# Crystals of two elements: density of states near the Fermi level and Fermi velocity

15 crystals of two elements with their density of states near the Fermi level and Fermi velocity, calculated with PBEsol in FLEUR. Mean atomic mass comes from the formula alone.

<table>
<tr><th>crystal</th><th>DOS within 0.2 eV of the Fermi level (states/eV per atom)</th><th>mean atomic mass (u)</th><th>mean Fermi velocity (×10⁵ m/s)</th></tr>
<tr><td>Co3Cu (P-6m2)</td><td>0.978</td><td>60.09</td><td>2.8</td></tr>
<tr><td>LiSc (P4/mmm)</td><td>1.158</td><td>25.95</td><td>2.8</td></tr>
<tr><td>MnCo2 (CdI2 type)</td><td>1.540</td><td>57.60</td><td>2.9</td></tr>
<tr><td>CoRh (P3m1)</td><td>1.252</td><td>80.92</td><td>3.0</td></tr>
<tr><td>YZn (rock salt)</td><td>1.070</td><td>77.14</td><td>3.5</td></tr>
<tr><td>HfF2 (I4/mmm)</td><td>0.543</td><td>72.16</td><td>3.7</td></tr>
<tr><td>AlPt3 (Cu3Au type)</td><td>0.650</td><td>153.06</td><td>3.9</td></tr>
<tr><td>FeMo (Cmme)</td><td>0.756</td><td>75.90</td><td>4.4</td></tr>
<tr><td>LaBi (rock salt)</td><td>0.155</td><td>173.94</td><td>5.2</td></tr>
<tr><td>TaAl2 (I4/mmm)</td><td>0.664</td><td>78.30</td><td>5.3</td></tr>
<tr><td>TaS (NiAs type)</td><td>0.597</td><td>106.50</td><td>6.2</td></tr>
<tr><td>In3Pd (I4/mmm)</td><td>0.401</td><td>112.72</td><td>10.1</td></tr>
<tr><td>InAg3 (P-3m1)</td><td>0.292</td><td>109.61</td><td>10.8</td></tr>
<tr><td>LiGa3 (Cu3Au type)</td><td>0.344</td><td>54.03</td><td>12.4</td></tr>
<tr><td>Ag2Au (R-3m)</td><td>0.270</td><td>137.57</td><td>12.8</td></tr>
</table>

Mostly, a crystal with a higher Fermi velocity has a lower density of states near the Fermi level. For TaAl2 the Fermi velocity is higher than for HfF2 (5.3 ×10⁵ m/s, 3.7 ×10⁵ m/s), but the density of states near the Fermi level is higher (0.664 states/eV per atom, 0.543 states/eV per atom). Of all entries, MnCo2 has the highest density of states near the Fermi level and LaBi the lowest density of states near the Fermi level, with 1.540 states/eV per atom and 0.155 states/eV per atom.